I computed distance to the site's neighbours and change in volume per atom for 13 point defects in crystals that contain antimony with rev-vdW-DF2, using VASP 6.6.1. The results are in the table.

```
crystal      crystal structure                      defect  mean distance to neighbours (Å)  change in volume (%)
BSbN2                     P3m1                    6.25% Se                            2.796                  5.34
Ni2SbTe2              P6_3/mmc                      25% Mn                            2.700                  2.73
SbI3Cl8                    P-1                    11.1% Se                            2.516                  1.52
GeSb2Te4                   R3m                     6.25% I                            3.242                  0.77
Ge2SbAsTe5                P3m1                        5% I                            3.209                  0.51
GeBi2Sb2Te7              P-3m1  Br-doped, cell of 36 atoms                            3.115                  0.40
AlAgSb2Te5                P3m1  Zn-doped, cell of 36 atoms                            2.919                 -0.07
BiSbTe3                    R3m                      25% Pb                            3.211                 -0.76
GaGe2SbTe5                P3m1                       5% As                            2.520                 -0.78
GeSb2Te2Se2                R3m  Zn-doped, cell of 28 atoms                            3.004                 -1.30
Ge2Sb2Te5                P-3m1  Cu-doped, cell of 36 atoms                            2.865                 -2.19
SnSb2Te4                  R-3m  As-doped, cell of 28 atoms                            2.989                 -2.52
Sn2Sb2Te5                  R3m                      25% Mg                            2.973                 -2.99
```

GeSb2Te4 with 6.25% I has the largest distance to the site's neighbours in the table, 3.242 Å. SbI3Cl8 with 11.1% Se has the smallest, 2.516 Å. There is no obvious link between the distance to the site's neighbours and the change in volume per atom in these data.